## Calculated surface energy and mean nearest-neighbour distance of films that contain manganese

This table gives calculated values of the surface energy and mean nearest-neighbour distance for 10 films that contain manganese. The calculations were carried out with MACE-MPA-0 in MACE 0.3.16.

| crystal | crystal structure | film | surface energy (J/m²) | mean nearest-neighbour distance (Å) |
|---|---|---|---|---|
| MnB(001) | Pnma | 8.1 Å | 3.005 | 1.9258 |
| MnFeB2(100) | Pmn2_1 | 4.4 Å | 2.839 | 1.9274 |
| MnRuP2(010) | Pmc2_1 | 12.2 Å | 2.378 | 2.2627 |
| MnFe2(10-10) | P-3m1 | 13.6 Å | 2.753 | 2.4101 |
| MnFeNi2(100) | I-4m2 | 5.3 Å | 2.201 | 2.4556 |
| Mn3Ir(10-10) | P6_3/mmc | 13.4 Å | 2.577 | 2.5072 |
| LaMnSi(100) | P4/nmm | 10.0 Å | 0.964 | 2.5096 |
| MnNiSb(110) | half-Heusler | 8.2 Å | 1.090 | 2.5113 |
| MnPtTe2(10-10) | P-3m1 | 7.4 Å | 0.235 | 2.7488 |
| MnZnTe2(10-10) | P-3m1 | 7.1 Å | 0.167 | 2.7669 |

In this set, MnZnTe2(10-10) stands at the top in mean nearest-neighbour distance, with 2.7669 Å, and MnB(001) at the bottom, with 1.9258 Å. A higher surface energy usually goes together with a smaller mean nearest-neighbour distance in this table. The comparison of MnFe2(10-10) with MnRuP2(010) runs against this pattern. Although MnFe2(10-10) has a higher surface energy (2.753 J/m² versus 2.378 J/m²), its mean nearest-neighbour distance of 2.4101 Å is larger than that of MnRuP2(010) (2.2627 Å).